**Computed values for crystals that contain indium: volume per atom, band gap and formation energy**

We look at 13 crystals that contain indium in this table. The columns hold the volume per atom, band gap and formation energy. Every value was calculated with ABINIT using LDA.

| crystal | volume per atom (Å³) | band gap (eV) | formation energy (eV/atom) |
|---|---|---|---|
| InAuSb2 (P3m1) | 30.2 | 0.0 | 0.11 |
| GaInSb2 (P3m1) | 30.5 | 0.0 | -0.08 |
| InNiBi (half-Heusler) | 20.6 | 0.0 | -0.06 |
| InAlN2 (P-6m2) | 12.2 | 0.9 | -0.62 |
| In4BiP3 (P-43m) | 27.3 | 0.0 | -0.08 |
| YInCu2 (Heusler) | 16.8 | 0.0 | -0.36 |
| In3SbAs2 (I-4m2) | 29.3 | 0.0 | -0.15 |
| In3AsP2 (I-4m2) | 25.5 | 0.2 | -0.20 |
| In2CO (P-6m2) | 14.9 | 0.0 | -0.18 |
| In2O3 (R-3c) | 12.3 | 1.3 | -1.88 |
| NbInPt (half-Heusler) | 19.4 | 0.5 | -0.45 |
| In3SbP2 (I-4m2) | 27.4 | 0.0 | -0.13 |
| Al3InO6 (R3) | 9.1 | 3.9 | -3.02 |

There is a trend here. As the volume per atom goes up, the formation energy tends to go up too. Expect some exceptions. Not every pair follows the trend. For In3SbAs2 the volume per atom is 29.3 Å³ and the formation energy is -0.15 eV/atom. For InNiBi they are 20.6 Å³ and -0.06 eV/atom. So In3SbAs2 has the larger volume per atom, but its formation energy is lower. In this set, GaInSb2 has the largest volume per atom: 30.5 Å³. Al3InO6 lies at the other end, with 9.1 Å³. Take InAlN2 and In2O3. By volume per atom they are almost twins, at 12.2 Å³ and 12.3 Å³. By formation energy they differ clearly, at -0.62 eV/atom and -1.88 eV/atom. The mean volume per atom is 12.1 Å³ for the 3 crystals that contain oxygen. It is 23.9 Å³ for the others in the table.

Expect the measured band gap to be larger than the one from LDA. That is the usual case.